## Calculated work function, density of states near the Fermi level, mean nearest-neighbour distance and surface energy for films with (111) faces

We ran PBE calculations in CP2K 2026.2 on 6 films with (111) faces, and what you see in the table are the resulting work function, density of states near the Fermi level, mean nearest-neighbour distance and surface energy.

```
crystal      crystal structure    film  work function (eV)  DOS within 0.2 eV of the Fermi level (states/eV per atom)  mean nearest-neighbour distance (Å)  surface energy (J/m²)
TaRu3(111)          Cu3Au type   4.5 Å                 4.8                                                       1.23                                2.567                    2.3
K2WCl6(111)              Fm-3m   5.8 Å                 4.1                                                       1.38                                2.588                    0.1
LiZn(111)                Fd-3m  14.0 Å                 4.0                                                       0.42                                2.618                    1.3
Ru(111)                    fcc   6.5 Å                 5.1                                                       1.00                                2.637                    2.2
Rh(111)                    fcc   4.4 Å                 4.9                                                       1.86                                2.661                    2.0
MnPt3(111)          Cu3Au type   6.7 Å                 5.1                                                       1.04                                2.756                    1.8
```

For mean nearest-neighbour distance, the two ends are MnPt3(111) at 2.756 Å and TaRu3(111) at 2.567 Å. So mean nearest-neighbour distance and work function tend to rise together, and a larger mean nearest-neighbour distance generally means a larger work function. Against the trend, LiZn(111) has a larger mean nearest-neighbour distance than TaRu3(111), 2.618 Å against 2.567 Å, and a work function that is smaller, 4.0 eV against 4.8 eV.